# Table of maximum zone-centre phonon frequency without LO shift, transverse speed of sound and mean nearest-neighbour distance for crystals that contain sulfur

The following table holds the maximum zone-centre phonon frequency without LO shift, transverse speed of sound and mean nearest-neighbour distance of 10 crystals that contain sulfur. The values come from calculations in UPET 0.3.1 with PET-OMat-S. Some of these crystals exist only on paper. Calculations like these do not show which of them can be made.

```
crystal           max. phonon at Γ, no LO shift (cm⁻¹)  transverse speed of sound (km/s)  mean nearest-neighbour distance (Å)
LiAlS2 (R-3m)                                    460.9                               4.2                                 2.48
FeNi3S8 (R-3)                                    408.9                               3.7                                 2.18
Zn2BeSeS2 (P3m1)                                 569.3                               2.9                                 2.29
Ca2NbAlS6 (R3)                                   363.5                               2.8                                 2.46
TiSnS4 (Imma)                                    336.3                               2.6                                 2.48
BaS (rock salt)                                  135.9                               2.4                                 3.23
WSnS4 (Imma)                                     363.7                               2.1                                 2.45
Cd2SeS (P3m1)                                    246.9                               1.8                                 2.60
CuGeTeS (R3m)                                    219.6                               1.7                                 2.62
AgBiS (Pnma)                                     295.1                               1.0                                 2.54
```

In the table, the transverse speed of sound of LiAlS2 (4.2 km/s) is the highest, and that of AgBiS (1.0 km/s) the lowest. Crystals with a higher maximum zone-centre phonon frequency without LO shift tend to have a higher transverse speed of sound. The tendency does not hold for AgBiS compared with BaS. Although the maximum zone-centre phonon frequency without LO shift of AgBiS is higher, at 295.1 cm⁻¹ against 135.9 cm⁻¹, its transverse speed of sound of 1.0 km/s is lower than the 2.4 km/s of BaS.